The minimum direct gaps given here for 18 crystals that contain cadmium come from PBEsol+D3(BJ) calculations in Quantum ESPRESSO. The crystal structures were relaxed beforehand with PBEsol. The mean atomic mass is taken from the formula, not from any calculation. Calculations of this kind do not show whether all of these crystals can be made. Some exist only on paper.

```
crystal	mean atomic mass (u)	minimum direct gap (eV)
Mg3CdF8 (Cmmm)	28	5.23
MgGa4CdO8 (F-43m)	39	2.31
Mg5Cd3S8 (P222)	45	2.28
MgCdSn2O6 (R3)	47	1.81
MgZnCd2S4 (P3m1)	55	1.51
CaCd2P2 (P-3m1)	65	0.85
Al2CdSe4 (I-4)	69	2.00
BeCd3Se2S2 (Cmm2)	71	1.26
CdS (zinc blende)	72	0.97
MgCd3Se2S2 (Cmm2)	73	1.15
ZnCd3Se2S2 (Cmm2)	78	0.79
Cd3SeS2 (P3m1)	80	0.66
Cd3PbS4 (Amm2)	84	1.51
MgCdTeSe (P3m1)	86	0.76
Cd2HgS3 (Imm2)	87	0.40
MgCdTe2 (P3m1)	98	1.27
Cd4TeSe3 (Pmm2)	102	0.30
Cd2TeSe (Cm)	108	0.30
```

Mean minimum direct gap: 2.04 eV for the 8 crystals that contain magnesium, 0.90 eV for the rest. Minimum direct gap and mean atomic mass tend to run opposite ways: a larger minimum direct gap mostly means a lower mean atomic mass. Cd3PbS4 is an exception: its minimum direct gap is larger than that of CaCd2P2 (1.51 eV against 0.85 eV), yet its mean atomic mass is higher (84 u against 65 u).